## Films with (010) faces: calculated maximum atomic spin moment and band gap

For 16 films with (010) faces, the maximum atomic spin moment and band gap were determined by calculation. The method was r2SCAN and the code was the unnamed code.

```
crystal         crystal structure                     film  max. spin moment of an atom (μB)  band gap (eV)
GdYGe2(010)                  Amm2                    4.3 Å                              7.28           0.00
V2Mn2O7(010)                 C2/m                    8.5 Å                              3.95           0.84
Sr2FeO3(010)                 Immm                    7.6 Å                              3.41           0.51
Fe6Co5Ni(010)                Cmmm                    5.9 Å                              3.15           0.00
LiCoF4(010)                P2_1/c                    4.8 Å                              2.95           1.18
Ti2CrN3(010)                 Immm                    8.3 Å                              2.79           0.00
Ti2TaVSi4(010)                  –   10 Å, V at the surface                              1.98           0.00
Nb2VWO8(010)                 Cmm2                    6.8 Å                              1.73           0.00
NiWO4(010)                   P2/c                   11.2 Å                              1.68           1.71
Ti2VSi2Ge(010)                  –    9 Å, V at the surface                              1.66           0.00
Ba3IrO6(010)                 C2/m                    6.0 Å                              1.23           0.78
TiRuO4(010)                  Cmmm                    9.9 Å                              1.17           0.00
MgVO3(010)                   Cmcm                    5.1 Å                              0.76           1.84
CuWO4(010)                   P2/c                    5.5 Å                              0.69           0.58
InMoO4(010)                  Cmmm                    6.8 Å                              0.68           0.00
Ti3Ni2Mo5(010)                  –  12 Å, Ni at the surface                              0.58           0.00
```

Within this set, the band gap shows no evident dependence on the maximum atomic spin moment. The largest maximum atomic spin moment in the table belongs to GdYGe2(010) (7.28 μB), and the smallest to Ti3Ni2Mo5(010) (0.58 μB).